Results for crystals that contain ruthenium: formation energy and volume per atom

Calculations with PBE in VASP were carried out for 10 crystals that contain ruthenium. The table gives the resulting formation energy and volume per atom. The calculations give no indication of whether each of these crystals can be produced. Some of them have so far been described only in theory.

| crystal | formation energy (eV/atom) | volume per atom (Å³) |
|---|---|---|
| Na4IrRuO6 (C2) | −1.28 | 11.599 |
| RuO2 (Pa-3) | −0.98 | 9.643 |
| Ta3Nb2Ru5 (P2/m) | −0.33 | 15.999 |
| Cr2PdRuP4 (P-3m1) | −0.40 | 13.723 |
| Ni2PtRuGe4 (Pm) | −0.33 | 15.049 |
| HfRu2Ge (P4/mmm) | −0.53 | 15.508 |
| NiIrRuSi6 (P3m1) | −0.38 | 14.778 |
| Al5Cu3Ru2 (P4/mmm) | −0.42 | 13.496 |
| CoIrRuSi6 (Imm2) | −0.43 | 14.292 |
| RuSi (P2_13) | −0.63 | 13.271 |

The volume per atom ranges from 9.643 Å³ for RuO2 to 15.999 Å³ for Ta3Nb2Ru5. A higher formation energy mostly goes together with a larger volume per atom in this table. The tendency does not hold for Cr2PdRuP4 and HfRu2Ge: with −0.40 eV/atom the formation energy of Cr2PdRuP4 is higher than the −0.53 eV/atom of HfRu2Ge, while the volume per atom of Cr2PdRuP4, 13.723 Å³, is smaller than that of HfRu2Ge, 15.508 Å³.